## Results for crystals that contain antimony: calculated volume per atom and density

The table below lists the volume per atom and density of 8 crystals that contain antimony, calculated with PBE+D3(BJ) in CP2K. The mean atomic mass requires no calculation of the kind reported here, since it is fixed by the chemical formula.

\begin{tabular}{lrrr}
\hline
crystal & mean atomic mass (u) & volume per atom (Å³) & density (g/cm³) \\
\hline
GaB3Sb2N2 (Cm) & 47 & 15.0 & 5.16 \\
Mg3SbAs (C2/m) & 54 & 23.6 & 3.79 \\
AlB3Sb4 (P-6m2) & 68 & 24.1 & 4.70 \\
Ga3SbAs2 (I-4m2) & 80 & 25.0 & 5.33 \\
AlGa2Sb3 (P6\_3mc) & 89 & 29.2 & 5.03 \\
In4Bi3Sb (Pmma) & 151 & 29.3 & 8.55 \\
Ga2InSb3 (Imm2) & 103 & 31.1 & 5.51 \\
In4Sb3As (P3m1) & 112 & 33.7 & 5.54 \\
\hline
\end{tabular}

Crystals with a higher density tend to have a higher mean atomic mass as well, although the trend is not without exceptions. One departure from the trend concerns GaB3Sb2N2 and AlB3Sb4. With 5.16 g/cm³ against 4.70 g/cm³, GaB3Sb2N2 has the higher density, but its mean atomic mass (47 u) is lower than that of AlB3Sb4 (68 u).

Of the two, AlB3Sb4 is less dense even though its atoms are heavier. The reason is the volume per atom, 24.1 Å³ for AlB3Sb4 and 15.0 Å³ for GaB3Sb2N2. With a density of 8.55 g/cm³, In4Bi3Sb stands at the top of the set. Mg3SbAs stands at the bottom, with 3.79 g/cm³.